All values in this table were calculated with PBEsol, using VASP. It covers the formation energy, band gap and volume per atom of 13 crystals of space group I-4.

```
crystal,formation energy (eV/atom),band gap (eV),volume per atom (Å³)
Zr2TiSiO8,-3.29,3.11,10.2
HfGe2SnO8,-2.21,2.41,10.3
ZrHfTi2O8,-3.38,3.16,10.5
ZrSiGePbO8,-2.25,1.40,10.6
SrCaHfNbO6,-3.17,0.00,12.8
MgCd4O5,-1.35,0.22,15.3
Al2CuAuS4,-0.72,1.23,19.2
Ga2CuAuS4,-0.49,0.40,19.5
GaInCu2S4,-0.56,0.43,19.5
In2CuAuS4,-0.40,0.00,22.1
CuAgHgSiTe4,-0.08,0.00,28.9
CdCuAgGeTe4,-0.12,0.00,29.5
MoSnSe4,-0.16,0.00,29.8
```

In most cases, the crystals with the larger volume per atom showed the smaller band gap. The trend did not hold for Ga2CuAuS4 compared with SrCaHfNbO6. Although Ga2CuAuS4 had the larger volume per atom (19.5 Å³ versus 12.8 Å³), its band gap (0.40 eV) was larger than that of SrCaHfNbO6 (0.00 eV). In the series Al2CuAuS4 1.23 eV, Ga2CuAuS4 0.40 eV, In2CuAuS4 0.00 eV, where one element moved down a group, the band gap fell at each step. Similar volume per atom did not mean similar band gap here: ZrHfTi2O8 and ZrSiGePbO8 had 10.5 Å³ and 10.6 Å³, but 3.16 eV and 1.40 eV. Of the entries, 3 contain zirconium. Their mean band gap was 2.56 eV, against 0.47 eV for the others. It was taken into account that PBEsol usually gives band gaps below the measured values.